Calculated effective electron mass, band gap and effective hole mass for crystals of three elements

The table below lists the effective electron mass, band gap and effective hole mass of 9 crystals of three elements, all calculated with HSE06 in VASP.

| crystal | electron mass (mₑ) | band gap (eV) | hole mass (mₑ) |
|---|---|---|---|
| Sr2CaSe3 (P-3m1) | 0.38 | 3.053 | 0.4 |
| Zn2SeS (P-4m2) | 0.17 | 2.700 | 0.4 |
| ZnSiAs2 (I-42d) | 0.34 | 1.819 | 0.2 |
| MgGeN2 (R-3m) | 0.22 | 1.329 | 0.9 |
| CsNa2Sb (Heusler) | 0.29 | 1.249 | 0.3 |
| GaAgTe2 (I-42d) | 0.10 | 1.188 | 0.2 |
| MgHg2Te3 (P3m1) | 0.05 | 0.586 | 0.1 |
| Pb2TeSe (P4/mmm) | 0.15 | 0.557 | 0.1 |
| HfIrAs (half-Heusler) | 0.07 | 0.384 | 0.2 |

There is a general tendency for the effective electron mass to be larger where the band gap is larger. Zn2SeS and CsNa2Sb run against this tendency. Although the band gap of Zn2SeS is larger, 2.700 eV as against 1.249 eV, its effective electron mass (0.17 mₑ) is smaller than that of CsNa2Sb (0.29 mₑ). Sr2CaSe3 stands out with the largest band gap, 3.053 eV, whereas the smallest value, 0.384 eV, is found for HfIrAs.